## Calculated electron affinity, ionisation energy and band gap in films with (001) faces that contain oxygen

Calculated electron affinity, ionisation energy and band gap are given here for 11 films with (001) faces that contain oxygen. The method is PBEsol, and the program is Quantum ESPRESSO. These calculations start from structures relaxed with PBE.

```json
[
  {"crystal": "SiO2(001)", "crystal structure": "P4_12_12", "film": "8.9 Å", "electron affinity (eV)": 4.6, "ionisation energy (eV)": 8.16, "band gap (eV)": 3.5},
  {"crystal": "HfGeO4(001)", "crystal structure": "I4_1/a", "film": "10.6 Å", "electron affinity (eV)": 4.0, "ionisation energy (eV)": 7.57, "band gap (eV)": 3.5},
  {"crystal": "ZrGeO4(001)", "crystal structure": "–", "film": "11 Å, O at the surface", "electron affinity (eV)": 3.9, "ionisation energy (eV)": 7.54, "band gap (eV)": 3.6},
  {"crystal": "GeO2(001)", "crystal structure": "–", "film": "7 Å, Ge at the surface", "electron affinity (eV)": 6.6, "ionisation energy (eV)": 7.10, "band gap (eV)": 0.5},
  {"crystal": "ScTaO4(001)", "crystal structure": "P2/c", "film": "10.3 Å", "electron affinity (eV)": 3.4, "ionisation energy (eV)": 6.74, "band gap (eV)": 3.3},
  {"crystal": "ZrHfO4(001)", "crystal structure": "P2_1/c", "film": "10.8 Å", "electron affinity (eV)": 3.0, "ionisation energy (eV)": 6.55, "band gap (eV)": 3.5},
  {"crystal": "ZrGeSO3(001)", "crystal structure": "–", "film": "11 Å, S at the surface", "electron affinity (eV)": 5.0, "ionisation energy (eV)": 6.04, "band gap (eV)": 1.1},
  {"crystal": "Sr2ZrHfO6(001)", "crystal structure": "P2_1/c", "film": "11.7 Å", "electron affinity (eV)": 2.2, "ionisation energy (eV)": 5.82, "band gap (eV)": 3.7},
  {"crystal": "MgHf2O5(001)", "crystal structure": "Cmcm", "film": "15.7 Å", "electron affinity (eV)": 1.9, "ionisation energy (eV)": 5.47, "band gap (eV)": 3.6},
  {"crystal": "ZrO2(001)", "crystal structure": "P4_2/mnm", "film": "8.2 Å", "electron affinity (eV)": 2.3, "ionisation energy (eV)": 5.23, "band gap (eV)": 3.0},
  {"crystal": "Hf2Ge3O10(001)", "crystal structure": "–", "film": "7 Å, Hf at the surface", "electron affinity (eV)": 2.4, "ionisation energy (eV)": 3.85, "band gap (eV)": 1.4}
]
```

At 8.16 eV, SiO2(001) has the highest ionisation energy in the table. At the other end stands Hf2Ge3O10(001), with 3.85 eV. A larger electron affinity mostly goes with a higher ionisation energy. This is a tendency, not a strict rule. Compare ZrGeSO3(001) with ZrGeO4(001). The electron affinity of ZrGeSO3(001) is larger: 5.0 eV against 3.9 eV. The ionisation energy of ZrGeSO3(001) is lower: 6.04 eV against 7.54 eV.